**Table: net spin moment per atom, band gap, surface energy and work function for films with (11-20) faces**

The following table gives the net spin moment per atom, band gap, surface energy and work function of 6 films with (11-20) faces. Every value in it was calculated with PBE in Quantum ESPRESSO.

```
crystal,crystal structure,film,net moment per atom (μB),band gap (eV),surface energy (J/m²),work function (eV)
MnCu(11-20),R-3m,5.1 Å,1.870,0.0,1.53,4.03
Mn2BiSb(11-20),P-6m2,8.4 Å,1.757,0.0,0.79,4.24
CoAg(11-20),WC type,4.1 Å,0.938,0.0,1.13,4.36
FePd(11-20),WC type,8.2 Å,1.696,0.0,1.54,4.42
Ni(11-20),hcp,6.2 Å,0.705,0.0,2.24,4.52
NiPd(11-20),WC type,5.4 Å,0.572,0.0,1.62,4.70
```

Of the crystals in the table, Ni(11-20) has the highest surface energy (2.24 J/m²) and Mn2BiSb(11-20) the lowest (0.79 J/m²). If I compare two crystals from the table, the one with the higher surface energy more often than not has the larger work function. I would point to MnCu(11-20) and Mn2BiSb(11-20) as a case that goes against this. Although MnCu(11-20) has the higher surface energy (1.53 J/m², compared with 0.79 J/m²), its work function (4.03 eV) is smaller than that of Mn2BiSb(11-20) (4.24 eV).